### Exercise: comparing lattice parameter c, lattice parameter b and band gap across crystals of space group P2/c

We start from a table of 7 crystals of space group P2/c. For each one it gives the lattice parameter c, lattice parameter b and band gap, as calculated with vdW-DF-cx in SIESTA.

| crystal | c (Å) | b (Å) | band gap (eV) |
|---|---|---|---|
| TiBr4 | 6.239 | 7.578 | 1.66 |
| SnI4 | 6.920 | 8.121 | 0.00 |
| SnCl4 | 6.191 | 7.246 | 1.97 |
| ZrCl4 | 6.148 | 7.392 | 3.46 |
| ZnWO4 | 4.944 | 5.738 | 2.79 |
| TiCl4 | 5.875 | 7.222 | 2.41 |
| HfCl4 | 6.113 | 7.370 | 3.84 |

If we order the crystals by lattice parameter c, the lattice parameter b mostly increases along the list as well. A case that runs against it is SnCl4, whose lattice parameter c of 6.191 Å exceeds the 6.148 Å of ZrCl4, while its lattice parameter b of 7.246 Å is smaller than the value for ZrCl4, 7.392 Å. Looking down the lattice parameter b column, the largest value belongs to SnI4 (8.121 Å) and the smallest to ZnWO4 (5.738 Å). The lattice parameter b goes up and down along the group: TiCl4 7.222 Å, ZrCl4 7.392 Å, HfCl4 7.370 Å.